# Crystals with the zinc-blende structure: density, volume per atom and cohesive energy

The table below gives the density, volume per atom and cohesive energy of 9 crystals with the zinc-blende structure, calculated with AFQMC in the unnamed code with VASP 6.6.1.

```
crystal  density (g/cm³)  volume per atom (Å³)  cohesive energy (eV/atom)
BN                 3.510                   5.9                       6.78
SiC                3.214                  10.4                       6.47
AlN                3.230                  10.5                       5.80
BP                 2.982                  11.6                       5.26
AlAs               3.692                  22.9                       3.88
MgSe               3.292                  26.0                       3.59
GaAs               5.317                  22.6                       3.39
ZnTe               5.678                  28.2                       2.46
CdTe               5.805                  34.3                       2.29
```

On the whole, the cohesive energy and the density move in opposite directions: a higher cohesive energy mostly goes with a lower density. Compare BN with BP: the cohesive energy is 6.78 eV/atom for BN and 5.26 eV/atom for BP, so BN has the higher cohesive energy. Its density, however, is higher, 3.510 g/cm³ against 2.982 g/cm³. The highest density in the table belongs to CdTe, at 5.805 g/cm³, and the lowest to BP, at 2.982 g/cm³.